## Table of bulk modulus, Young's modulus and elastic constant C11 for crystals of four elements

Below you find the bulk modulus, Young's modulus and elastic constant C11 of 14 crystals of four elements. None of these values were measured. They were calculated with PET-OMAD-S in UPET 0.3.1.

| crystal | bulk modulus (GPa) | Young's modulus (GPa) | C11 (GPa) |
|---|---|---|---|
| GeSnTeS (R3m) | 40.54 | 59.49 | 82.2 |
| In6Sb2AsP3 (P3m1) | 52.39 | 59.27 | 85.1 |
| CaAl2GaAs (P3m1) | 53.91 | 62.87 | 94.2 |
| Li2CdSiTe4 (I-4) | 26.99 | 29.32 | 36.5 |
| Nb2V2CN3 (P4mm) | 292.51 | 334.33 | 476.1 |
| Ti8V2C3N3 (P3m1) | 189.60 | 176.97 | 324.8 |
| Mg2Zn3Te3Se2 (R3m) | 46.40 | 47.76 | 74.2 |
| La3Si2N3O4 (I-4m2) | 143.86 | 155.71 | 251.0 |
| Li2Mg3As2Se (P4/mmm) | 52.05 | 63.88 | 86.2 |
| Mg2CuAsP (P3m1) | 65.76 | 60.93 | 102.3 |
| MgSnSeS (R3m) | 61.26 | 78.95 | 96.5 |
| HfZnCu2Se4 (I-4) | 67.82 | 44.53 | 81.3 |
| Y3Sc2InAs6 (P3m1) | 78.59 | 104.39 | 136.5 |
| TaMo4CN4 (P-6m2) | 330.35 | 417.16 | 527.1 |

- The elastic constant C11 is highest for TaMo4CN4. Its value is 527.1 GPa. The elastic constant C11 is lowest for Li2CdSiTe4. Its value is 36.5 GPa.
- A pattern appears when we sort by elastic constant C11. As the elastic constant C11 becomes higher, the Young's modulus mostly becomes higher. Some crystals may break the pattern.
- Be careful with this trend. For Mg2CuAsP, the elastic constant C11 is 102.3 GPa and the Young's modulus is 60.93 GPa. For Li2Mg3As2Se, the elastic constant C11 is 86.2 GPa and the Young's modulus is 63.88 GPa. Here the higher elastic constant C11 comes with a Young's modulus that is lower.
- Some crystals contain carbon. There are 3 of them. On average, their elastic constant C11 is 442.7 GPa. For the others, the average is 102.4 GPa.